For 9 crystals of space group P3m1 that contain selenium, unnamed-code calculations at the PBE+D3(BJ) level give the elastic constant C12 and lattice parameter a shown below.

```
crystal,C12 (GPa),a (Å)
ScInSe3,24.08,4.0475
Ga3InTe2Se2,20.29,3.9950
Al4Te2SeS,22.71,3.8603
Al4Se3S,25.72,3.6848
Hf2SeS3,25.49,3.6333
Ti4Te3Se3S2,49.95,3.4833
PtMoTe2Se2,30.40,3.4633
Nb2Mo2TeSe7,43.27,3.3775
NbWSeS3,52.25,3.2598
```

The largest lattice parameter a belongs to ScInSe3 (4.0475 Å), the smallest to NbWSeS3 (3.2598 Å). The elastic constant C12 is mostly lower where the lattice parameter a is larger. ScInSe3 and Ga3InTe2Se2 break the pattern. The lattice parameter a of ScInSe3 is larger (4.0475 Å against 3.9950 Å), but its elastic constant C12 is higher (24.08 GPa against 20.29 GPa). Lattice parameter a barely separates Ti4Te3Se3S2 from PtMoTe2Se2 (3.4833 Å, 3.4633 Å). Elastic constant C12 does: 49.95 GPa against 30.40 GPa.